Net spin moment per atom, density of states near the Fermi level and degree of spin polarisation near the Fermi level of crystals that contain oxygen

The net spin moment per atom, density of states near the Fermi level and degree of spin polarisation near the Fermi level of 8 crystals that contain oxygen are shown below. They were computed with VASP at the r2SCAN+rVV10 level. The geometries come from an earlier relaxation with PBE. The column for mean atomic mass is taken from the formula of each crystal. It is not a calculated result.

| crystal | structure | net moment per atom (μB) | DOS within 0.2 eV of the Fermi level (states/eV per atom) | degree of spin polarisation (%) | mean atomic mass (u) |
|---|---|---|---|---|---|
| Li4MnCuO4 | P2/m | 0.400 | 0.27 | 100.0 | 21 |
| TiVO4 | Cmmm | 0.167 | 0.44 | 100.0 | 27 |
| LaTiFe2O6 | P3m1 | 0.900 | 0.20 | 100.0 | 39 |
| Sr2HfRuO6 | C2/m | 0.200 | 0.28 | 100.0 | 55 |
| BaSrHfRuO6 | F-43m | 0.200 | 0.27 | 100.0 | 60 |
| RuBiO3 | R3m | 0.200 | 0.33 | 98.0 | 72 |
| HfRuPb2O6 | C2/m | 0.200 | 0.30 | 100.0 | 79 |
| Mn2Bi2Se2O3 | I4/mmm | 1.109 | 0.09 | 31.0 | 82 |

The table shows a tendency. The higher the density of states near the Fermi level, the smaller the net spin moment per atom, in most cases. Averaged over the 4 crystals that contain ruthenium, the net spin moment per atom is 0.200 μB. Averaged over the others, it is 0.644 μB. Not every crystal listed here is known to be possible to make. Calculations of this kind cannot decide this, and some of the crystals exist only on paper.